### Computed mean nearest-neighbour distance and Young's modulus of selected crystals that contain tellurium

For each of 7 crystals that contain tellurium, the table lists the mean nearest-neighbour distance and Young's modulus. These are computed values, obtained with Stillinger-Weber as implemented in LAMMPS.

```
crystal,mean nearest-neighbour distance (Å),Young's modulus (GPa)
Zn5CdTe2S4 (Cm),2.43,88.20
ZnCd3TeSe2S (Amm2),2.56,75.16
Zn3Cd3Te4SeS (Pm),2.57,65.95
ZnCd4Te5 (R3m),2.75,52.18
Zn3Hg3Te5Se (P31m),2.62,46.68
Hg8Te6SeS (Amm2),2.67,42.19
Hg5Te4Se (I-4m2),2.75,40.51
```

There is a tendency for the mean nearest-neighbour distance to be smaller when the Young's modulus is higher. One exception is ZnCd4Te5. Its Young's modulus is higher than that of Hg8Te6SeS (52.18 GPa against 42.19 GPa), and still its mean nearest-neighbour distance, at 2.75 Å, is larger than that of Hg8Te6SeS, at 2.67 Å.